**Band gap, density and lattice parameter c of crystals of space group R3 that contain oxygen**

For 14 crystals of space group R3 that contain oxygen I computed the band gap, density and lattice parameter c with SCAN. The calculations were carried out in VASP 6.6.1, and the table summarizes the results.

| crystal | band gap (eV) | density (g/cm³) | c (Å) |
|---|---|---|---|
| Na2BiSbO6 | 2.1 | 5.8 | 15.74 |
| YAlIn2O6 | 2.9 | 6.1 | 14.34 |
| KLiTaNbO6 | 3.2 | 5.5 | 13.99 |
| ScAlBi2O6 | 3.3 | 7.9 | 13.84 |
| LiTaNbHO6 | 3.3 | 6.5 | 14.20 |
| ScAl2BiO6 | 3.3 | 6.5 | 13.17 |
| NaLiTaNbO6 | 3.7 | 5.8 | 13.86 |
| MgHfZnSnO6 | 3.8 | 7.1 | 14.19 |
| Y2AlInO6 | 4.1 | 5.6 | 14.35 |
| Li2TaNbO6 | 4.4 | 5.7 | 14.19 |
| YScAlInO6 | 4.4 | 5.3 | 14.13 |
| Al3InO6 | 4.4 | 5.2 | 13.29 |
| Sc2AlInO6 | 4.5 | 4.9 | 13.84 |
| YAl3O6 | 5.9 | 4.6 | 13.15 |

The calculated density is lowest for YAl3O6, with 4.6 g/cm³, and highest for ScAlBi2O6, with 7.9 g/cm³. As a rule, though not without exception, a crystal with a larger band gap has a lower density here. The trend breaks down for MgHfZnSnO6 relative to KLiTaNbO6. Its band gap is larger, at 3.8 eV against 3.2 eV, but its density is higher, at 7.1 g/cm³ against 5.5 g/cm³. The mean density is 6.7 g/cm³ among the 3 crystals that contain bismuth and 5.7 g/cm³ among those that do not.